# Crystals that contain silver: formation energy, density and mean nearest-neighbour distance

Calculated values of formation energy, density and mean nearest-neighbour distance follow for 19 crystals that contain silver. Method: MACE-MPA-0. Program: MACE.

| crystal | structure | formation energy (eV/atom) | density (g/cm³) | mean nearest-neighbour distance (Å) |
|---|---|---|---|---|
| Cu6AgPt | P-6m2 | −0.034 | 10.7 | 2.609 |
| TbGaAg2 | Heusler | −0.329 | 9.1 | 2.973 |
| GaAg2 | P-62m | −0.056 | 9.1 | 2.754 |
| Ag2O | CdI2 type | −0.067 | 8.8 | 2.344 |
| CoNi2AgGe4 | Pm | −0.105 | 8.1 | 2.391 |
| In2Ag | P-3m1 | 0.013 | 7.9 | 2.951 |
| CuAg3O2 | Ibam | −0.204 | 7.7 | 2.131 |
| LiAg2 | P-62m | −0.176 | 7.3 | 2.735 |
| LaNdAg2O4 | I-4m2 | −2.218 | 7.0 | 2.419 |
| LaAgSO | P4/nmm | −2.086 | 6.5 | 2.538 |
| Cr3Ag2TeSe5S | P31m | −0.310 | 6.5 | 2.475 |
| Al3CoAg2 | P3m1 | −0.133 | 6.5 | 2.601 |
| YAgTe2 | P-42_1m | −0.961 | 6.3 | 2.937 |
| AlInAg2Te4 | P222_1 | −0.354 | 5.4 | 2.747 |
| CsAgO | I4/mmm | −0.870 | 5.0 | 2.390 |
| LiAgI2O6 | P3 | −0.786 | 4.7 | 1.930 |
| Cu3Ag2BrCl4 | R3m | −0.475 | 4.5 | 2.427 |
| Li4InAg3S4 | P-43m | −0.598 | 4.1 | 2.634 |
| KLi4Ag3S4 | P-43m | −0.727 | 3.6 | 2.634 |

In most cases, a higher density goes with a higher formation energy. An exception: LaNdAg2O4 has a higher density than Cu3Ag2BrCl4 (7.0 g/cm³, 4.5 g/cm³), but a lower formation energy (−2.218 eV/atom, −0.475 eV/atom). Grouped by whether they contain oxygen: mean formation energy is −1.038 eV/atom for the 6 that do and −0.327 eV/atom for those that do not. In2Ag has the highest formation energy in the table, at 0.013 eV/atom. LaNdAg2O4 has the lowest, at −2.218 eV/atom.